This table gives the maximum shift of a host atom and outward shift of the neighbours of 12 point defects in crystals that contain phosphorus. All values were calculated with PBE using VASP 6.6.1.

| crystal | crystal structure | defect | max. shift of a host atom (Å) | mean outward shift of neighbours (Å) |
|---|---|---|---|---|
| GaInAsP | Cm | As-on-In antisite (next to 3 As and 1 P), cell of 24 atoms | 0.06 | −0.02 |
| Al3AsP2 | P3m1 | P-on-Al antisite (next to 4 P), cell of 24 atoms | 0.08 | 0.00 |
| Ga4InP5 | Imm2 | In-on-Ga antisite (site 2 of 2), cell of 30 atoms | 0.14 | 0.14 |
| AlGa3B2P6 | Pm | P-on-Ga antisite (site 2 of 3), cell of 24 atoms | 0.17 | −0.01 |
| GaIn2As2P | P3m1 | P vacancy, cell of 23 atoms | 0.22 | −0.09 |
| Al2InP3 | P3m1 | In-on-P antisite (next to 3 Al and 1 In), cell of 24 atoms | 0.22 | 0.21 |
| Al2Ga2BP5 | R3m | Ga vacancy (site 1 of 2), cell of 29 atoms | 0.27 | −0.24 |
| Al5AsP4 | R3m | Al vacancy (site 3 of 5), cell of 29 atoms | 0.28 | −0.09 |
| In2AsP | R3m | In vacancy (next to 1 As and 3 P), cell of 27 atoms | 0.29 | −0.12 |
| Ga2AsP | R3m | Ga vacancy (next to 3 As and 1 P), cell of 27 atoms | 0.33 | −0.27 |
| AlGa4InP6 | P3m1 | Ga vacancy (site 1 of 4), cell of 35 atoms | 0.46 | −0.16 |
| Al4AsP3 | Amm2 | P vacancy (site 1 of 2), cell of 31 atoms | 0.63 | −0.14 |

Of the crystals in the table, the P vacancy in Al4AsP3 has the largest maximum shift of a host atom (0.63 Å) and the As-on-In antisite in GaInAsP the smallest (0.06 Å). As a rule, though with some exceptions, I find a smaller maximum shift of a host atom for crystals whose outward shift of the neighbours is larger. For the In-on-P antisite in Al2InP3 and the As-on-In antisite in GaInAsP, the trend is reversed: the In-on-P antisite in Al2InP3 has the larger outward shift of the neighbours of the two (0.21 Å and −0.02 Å), but the maximum shift of a host atom of the In-on-P antisite in Al2InP3 (0.22 Å) is larger than that of the As-on-In antisite in GaInAsP (0.06 Å).